Each row of the table corresponds to one of 12 selenium-doped crystals that contain nitrogen and gives its change in volume per atom and distance to the site's neighbours. The values were calculated with r2SCAN using VASP 6.6.1.

```
crystal     crystal structure                      defect  change in volume (%)  mean distance to neighbours (Å)
Si5SnN8                    Pm  Se-doped, cell of 28 atoms                 0.130                            2.297
Al3AsPN                  P3m1  Se-doped, cell of 48 atoms                 0.422                            2.498
B3AsN2                   P3m1  Se-doped, cell of 24 atoms                 0.444                            2.015
YN                  rock salt  Se-doped, cell of 54 atoms                 2.080                            2.660
Hf4C3N                  Pm-3m  Se-doped, cell of 32 atoms                 3.609                            2.508
Mg3BN3               P6_3/mmc  Se-doped, cell of 56 atoms                 3.880                            2.428
HfN                 rock salt  Se-doped, cell of 32 atoms                 4.533                            2.513
AlGa5As2N4               P3m1  Se-doped, cell of 36 atoms                 4.742                            2.502
Hf2TiCN2                 P3m1  Se-doped, cell of 24 atoms                 5.059                            2.471
AlN               zinc blende  Se-doped, cell of 32 atoms                 5.151                            2.323
GaAl3N4                 P-43m  Se-doped, cell of 32 atoms                 5.207                            2.340
Ga4InN5                   I-4  Se-doped, cell of 30 atoms                 5.994                            2.381
```

The distance to the site's neighbours is largest for Se-doped YN, with 2.660 Å, and smallest for Se-doped B3AsN2, with 2.015 Å. No clear trend connects the change in volume per atom with the distance to the site's neighbours here.